Table of electron affinity and band gap for films that contain oxygen

The table lists the electron affinity and band gap of 9 films that contain oxygen, all calculated with rev-vdW-DF2 in CP2K 2026.2. PBE supplies the relaxed structures on which these calculations rest.

```
crystal         crystal structure                     film  electron affinity (eV)  band gap (eV)
Al2O3(100)                   C2/m                   17.4 Å                    2.71          4.300
Sr2ZrSnO6(100)             P4/mbm                    5.8 Å                    3.08          2.604
LaNbO4(001)                I4_1/a                   11.7 Å                    3.22          3.875
ZrHfO4(010)                     –   10 Å, O at the surface                    4.00          3.314
LiNbO3(10-11)                 R-3                    4.3 Å                    4.25          3.131
BaAgO2(001)                  Cmcm                    4.4 Å                    4.26          0.232
MgTi2O5(001)                 Cmcm                   15.2 Å                    4.29          2.107
ZrHfSeO3(010)                   –  10 Å, Se at the surface                    4.76          1.906
ZrHfSO3(010)                    –   10 Å, S at the surface                    4.89          2.350
```

On the whole, the crystals with the larger electron affinity have the smaller band gap. The tendency fails for ZrHfSO3(010) against BaAgO2(001): the electron affinity of ZrHfSO3(010) is larger (4.89 eV versus 4.26 eV), and still its band gap is larger (2.350 eV versus 0.232 eV). Of all entries, Al2O3(100) shows the largest band gap (4.300 eV), while BaAgO2(001) shows the smallest band gap (0.232 eV).